Each of the 8 films that contain tellurium below appears with its band gap, electron affinity and ionisation energy. The values come from calculations with r2SCAN+D4 in VASP. The structures we use had previously been relaxed with a different method, PBEsol.

| crystal | crystal structure | film | band gap (eV) | electron affinity (eV) | ionisation energy (eV) |
|---|---|---|---|---|---|
| TeO2(101) | P4_32_12 | 8.1 Å | 2.659 | 3.62 | 6.28 |
| MgZnTe2(11-20) | R3m | 8.8 Å | 2.670 | 3.13 | 5.80 |
| CdTe(10-10) | wurtzite | 15.9 Å | 1.645 | 3.83 | 5.48 |
| LiTeH(110) | Pmc2_1 | 11.2 Å | 2.621 | 2.55 | 5.17 |
| HgTe(10-10) | wurtzite | 8.0 Å | 0.926 | 4.11 | 5.04 |
| BiSb3Te4Se2(010) | Cm | 8.4 Å | 0.921 | 4.10 | 5.02 |
| Ag2Te(010) | P2_1/c | 6.6 Å | 0.661 | 4.32 | 4.98 |
| SrTe(110) | rock salt | 18.7 Å | 1.772 | 2.54 | 4.31 |

The ionisation energy ranges from 4.31 eV for SrTe(110) to 6.28 eV for TeO2(101). Crystals with a higher ionisation energy tend to have a larger band gap as well. HgTe(10-10) and SrTe(110) run against this trend: HgTe(10-10) has the higher ionisation energy (5.04 eV against 4.31 eV), yet its band gap is smaller, 0.926 eV against 1.772 eV.